Below are 10 chromium-doped crystals. Their maximum atomic spin moment and density of states near the Fermi level were calculated using HSE06 as implemented in the unnamed code.

```
crystal,crystal structure,defect,max. spin moment of an atom (μB),DOS within 0.4 eV of the Fermi level (states/eV per atom)
Rh2WO6,P4_2/mnm,"Cr-doped, cell of 36 atoms",2.1,0.034
TiN,rock salt,"Cr-doped, cell of 32 atoms",2.5,0.281
NbC,rock salt,"Cr-doped, cell of 32 atoms",2.6,0.299
VO2,Pnma,"Cr-doped, cell of 24 atoms",2.6,0.001
RuO2,Pa-3,"Cr-doped, cell of 24 atoms",2.6,0.169
Ir3W,P6_3/mmc,"Cr-doped, cell of 24 atoms",3.1,0.368
FeCo2Si,Heusler,"Cr-doped, cell of 32 atoms",3.3,0.122
WN,WC type,"Cr-doped, cell of 36 atoms",3.4,0.337
Nb4Al3,P6/mmm,"Cr-doped, cell of 28 atoms",3.9,0.531
MnPd,CsCl type,"Cr-doped, cell of 32 atoms",4.5,0.370
```

In most cases a crystal with a higher density of states near the Fermi level also has a larger maximum atomic spin moment. The tendency does not hold for Cr-doped NbC against Cr-doped FeCo2Si: the density of states near the Fermi level is higher for Cr-doped NbC (0.299 states/eV per atom against 0.122 states/eV per atom), whereas its maximum atomic spin moment is smaller (2.6 μB against 3.3 μB). At the top end, Cr-doped Nb4Al3 reaches a density of states near the Fermi level of 0.531 states/eV per atom, and at the bottom end Cr-doped VO2 has 0.001 states/eV per atom. Although their densities of states near the Fermi level are close, at 0.368 states/eV per atom for Cr-doped Ir3W and 0.370 states/eV per atom for Cr-doped MnPd, the maximum atomic spin moments differ clearly: 3.1 μB against 4.5 μB. Of the crystals listed, 3 contain oxygen. Their mean density of states near the Fermi level is 0.068 states/eV per atom, compared with 0.330 states/eV per atom for the rest.